**Crystals of space group P3m1 that contain germanium: calculated lattice parameter a and formation energy**

Listed below are 14 crystals of space group P3m1 that contain germanium with their lattice parameter a and formation energy, all calculated with LAK using VASP.

| crystal | a (Å) | formation energy (eV/atom) |
|---|---|---|
| Ge2Pb3C | 4.362 | 0.76 |
| Ge3Sn2C3 | 3.645 | 0.72 |
| Ge3C | 3.690 | 0.58 |
| Ge5C | 3.856 | 0.46 |
| Si2GeC | 3.513 | 0.41 |
| Si3Ge2C | 3.705 | 0.39 |
| TaWGe | 3.243 | 0.38 |
| SiGeSn2 | 4.352 | 0.14 |
| Si2GeC3 | 3.148 | 0.12 |
| Si5Ge3 | 3.925 | 0.05 |
| SiGe3 | 4.014 | 0.05 |
| Si3Ge | 3.907 | 0.04 |
| SiGe5 | 4.052 | 0.02 |
| MgGeN2 | 3.237 | −0.52 |

Among these crystals, the lattice parameter a is largest for Ge2Pb3C (4.362 Å) and smallest for Si2GeC3 (3.148 Å). Within this table, the lattice parameter a cannot be read from the formation energy.